Crystals that contain lithium: Young's modulus, minimum direct gap and elastic constant C33

This table holds calculated values of Young's modulus, minimum direct gap and elastic constant C33 for 6 crystals that contain lithium. The calculations used PBE+D3(BJ) and were run in CP2K.

```
crystal          Young's modulus (GPa)  minimum direct gap (eV)  C33 (GPa)
LiSbO2 (R-3m)                    75.31                    1.100     109.22
LiAlS2 (R3m)                     54.13                    1.664      71.00
Li3SI (R3)                       36.63                    3.664      56.45
LiAsO2 (R-3m)                   143.66                    1.568     157.14
LiInTe2 (I-42d)                  32.92                    1.474      43.38
LiCl (wurtzite)                  21.53                    5.996      37.17
```

No crystal in the table exceeds the Young's modulus of LiAsO2, and none falls below that of LiCl. Sorted by Young's modulus, the crystals stand in exactly the same order as sorted by elastic constant C33, without exception.